## Results for crystals of two elements: degree of spin polarisation near the Fermi level, net spin moment per atom and Fermi velocity

The following table summarises the degree of spin polarisation near the Fermi level, net spin moment per atom and Fermi velocity obtained so far for 7 crystals of two elements. Every value comes from a calculation with PBE+rVV10L, run in VASP. The structures used here were relaxed beforehand with PBE.

| crystal | structure | degree of spin polarisation (%) | net moment per atom (μB) | mean Fermi velocity (×10⁵ m/s) |
|---|---|---|---|---|
| FeCo | R-3m | 66.6 | 2.1 | 2.9 |
| AlFe | CsCl type | 76.4 | 0.3 | 3.0 |
| CoCu | R-3m | 63.9 | 0.8 | 3.5 |
| FeCo | CsCl type | 56.6 | 2.3 | 3.9 |
| TaMn | Cmmm | 35.0 | 0.3 | 4.1 |
| CrSb | NiAs type | 31.9 | 1.4 | 4.6 |
| MnGa | P4/mmm | 28.7 | 1.2 | 5.1 |

- On the whole, crystals with a higher degree of spin polarisation near the Fermi level tend to have a lower Fermi velocity, although the trend is not without exceptions.
- The comparison between AlFe and FeCo (R-3m) runs the other way. Although the degree of spin polarisation near the Fermi level of AlFe is higher, at 76.4 % against 66.6 %, its Fermi velocity is higher, at 3.0 ×10⁵ m/s against 2.9 ×10⁵ m/s.
- The 3 crystals that contain iron have a mean Fermi velocity of 3.3 ×10⁵ m/s, against 4.3 ×10⁵ m/s for the remaining ones.
- Of all the entries, MnGa shows the highest Fermi velocity, namely 5.1 ×10⁵ m/s, and FeCo (R-3m) the lowest, namely 2.9 ×10⁵ m/s.